Below are 12 crystals that contain oxygen with their minimum optical phonon frequency, density, electronic permittivity and maximum zone-centre phonon frequency without LO shift, all computed with PBEsol using VASP 6.6.1.

```
crystal    structure  min. optical phonon at Γ (cm⁻¹)  density (g/cm³)  electronic relative permittivity  max. phonon at Γ, no LO shift (cm⁻¹)
Hf3SiO8        P-4m2                           −241.2             9.23                             5.183                                 748.8
PbTiO3           R3m                             54.4             8.17                             7.624                                 564.1
LaAl2BiO6        R32                            −81.4             7.68                             5.911                                 736.9
La2SnPbO6        R-3                             78.5             7.32                             5.196                                 588.5
Ba2LaPO6       Fm-3m                            116.1             6.53                             4.596                                 754.4
YNbO4           P2/c                            143.4             5.66                             4.987                                 794.7
Ca2PbO4       I4/mmm                           −142.2             5.53                             4.606                                 667.5
TiGeO4       P-42_1m                             61.6             5.15                             6.204                                 799.6
CaCu2O2     I4_1/amd                             47.8             5.14                             6.780                                 631.1
CsReO4      I4_1/amd                            −57.4             4.98                             2.665                                 976.9
SiGeO4      I4_1/amd                           −133.5             4.91                             4.173                                 978.2
Ti2GeO6         C222                            −35.9             2.59                             3.234                                 994.5
```

A higher electronic permittivity generally goes with a lower maximum zone-centre phonon frequency without LO shift here, though not in every case. An exception: TiGeO4 has a higher electronic permittivity than Ca2PbO4 (6.204 against 4.606), yet its maximum zone-centre phonon frequency without LO shift is higher (799.6 cm⁻¹ against 667.5 cm⁻¹). Of all entries, PbTiO3 reaches the highest electronic permittivity, 7.624, while CsReO4 has the lowest electronic permittivity, 2.665.

Read negative phonon frequencies in the table as imaginary ones. One of them is enough to show that this form of the structure is not stable.